### Density of states near the Fermi level and work function across films with (110) faces that contain copper

The density of states near the Fermi level and work function shown below for 13 films with (110) faces that contain copper were calculated with PBEsol, with every run done in GPAW.

| crystal | crystal structure | film | DOS within 0.2 eV of the Fermi level (states/eV per atom) | work function (eV) |
|---|---|---|---|---|
| In2Cu3Au9Sn4(110) | – | 8 Å, Sn at the surface | 0.4 | 4.58 |
| Al2CoCu(110) | P4/mmm | 8.0 Å | 0.6 | 4.79 |
| Cu2TeSe(110) | – | 8 Å, Te at the surface | 1.0 | 5.04 |
| AlCu2Ir(110) | – | 8 Å, Ir at the surface | 0.5 | 5.01 |
| Al6Co5Cu5Sn4(110) | – | 10 Å, Sn at the surface | 0.5 | 4.16 |
| NiCuSi(110) | half-Heusler | 9.5 Å | 0.5 | 4.79 |
| Al2Cu(110) | Pmmm | 8.7 Å | 0.4 | 4.31 |
| TaAlCuIr(110) | – | 8 Å, Ta at the surface | 0.6 | 4.41 |
| AlCu(110) | P4/mmm | 9.8 Å | 0.4 | 4.55 |
| Al5Cu2(110) | – | 10 Å, Cu at the surface | 0.3 | 4.34 |
| Al2CuIr(110) | P4/mmm | 8.4 Å | 0.4 | 4.84 |
| ZnCu(110) | CsCl type | 10.3 Å | 0.3 | 4.77 |
| Ti4CuAg(110) | P4/mmm | 8.2 Å | 1.4 | 3.98 |

Across the table, the density of states near the Fermi level does not follow the work function in any obvious way. Cu2TeSe(110) and AlCu2Ir(110) have nearly the same work function (5.04 eV and 5.01 eV), but their density of states near the Fermi level differs clearly: 1.0 states/eV per atom against 0.5 states/eV per atom.